### Formation energy and volume per atom for a set of crystals that contain germanium

The following table gives calculated values for 10 crystals that contain germanium: the formation energy and volume per atom, obtained with optB88-vdW in SIESTA 5.4.2. The mean atomic mass is simply worked out from the formula, not obtained from the calculations.

```
crystal        structure  formation energy (eV/atom)  volume per atom (Å³)  mean atomic mass (u)
GeTe         zinc blende                        0.15                  39.4                100.11
Sc4GeSnTe8          C222                       -0.89                  30.8                 99.43
TiTa2Si4Ge2         C222                       -0.32                  15.4                 74.15
SiGe2Sn            P-4m2                        0.07                  26.3                 73.01
NiGe           CsCl type                        0.06                  13.3                 65.66
GeSn2N4               Pm                        0.11                  15.5                 52.30
Ge2SnN4            I-42d                       -0.02                  12.9                 45.71
Ge3N4              I-43d                       -0.12                  11.8                 39.13
Mg8Si2GeSn        I4/mmm                       -0.23                  22.9                 36.83
Si3Ge3N8            Imm2                       -0.64                   9.5                 29.59
```

No crystal in the table has a volume per atom above that of GeTe, which is 39.4 Å³, and none has one below that of Si3Ge3N8, which is 9.5 Å³. As a tendency, a larger volume per atom goes with a higher mean atomic mass. A few crystals may depart from it. An exception can be seen in Mg8Si2GeSn and NiGe. With a volume per atom of 22.9 Å³ against 13.3 Å³, Mg8Si2GeSn has the larger volume per atom, and still its mean atomic mass is lower: 36.83 u against 65.66 u for NiGe.